**Calculated Debye temperature, mean nearest-neighbour distance and shear modulus of crystals of four elements**

What follows is a table of 10 crystals of four elements. The Debye temperature, mean nearest-neighbour distance and shear modulus given for each were calculated in UPET 0.3.1 with PET-MAD-S 1.6.

```
crystal       structure  elastic Debye temperature (K)  mean nearest-neighbour distance (Å)  shear modulus (GPa)
Hf2TiCN2             Pm                            564                                 2.22                161.4
B8Sb3As2P3         P3m1                            629                                 2.06                108.6
AlCuW2O8           C2/c                            435                                 1.86                 63.1
AlIn2As2N         I-4m2                            311                                 2.34                 36.5
Al3GaInAs5          R3m                            329                                 2.47                 36.4
Si8Ge6SnPb5          Pm                            253                                 2.51                 29.3
Ga2Cu2Te3S           C2                            249                                 2.41                 27.1
AlGaCu2Te4          I-4                            226                                 2.59                 23.5
HgSnTeS          P4/mmm                            191                                 2.85                 21.7
Zn3Hg3Te4Se2       P3m1                            173                                 2.64                 17.6
```

The largest mean nearest-neighbour distance in the table belongs to HgSnTeS (2.85 Å), the smallest to AlCuW2O8 (1.86 Å). The shear modulus tends to run against the mean nearest-neighbour distance. Crystals whose mean nearest-neighbour distance is larger mostly show a lower shear modulus, though not in every case. Exceptions exist, and Hf2TiCN2 and AlCuW2O8 provide one. Although Hf2TiCN2 has the larger mean nearest-neighbour distance of the two, 2.22 Å against 1.86 Å, its shear modulus of 161.4 GPa is higher than that of AlCuW2O8, 63.1 GPa.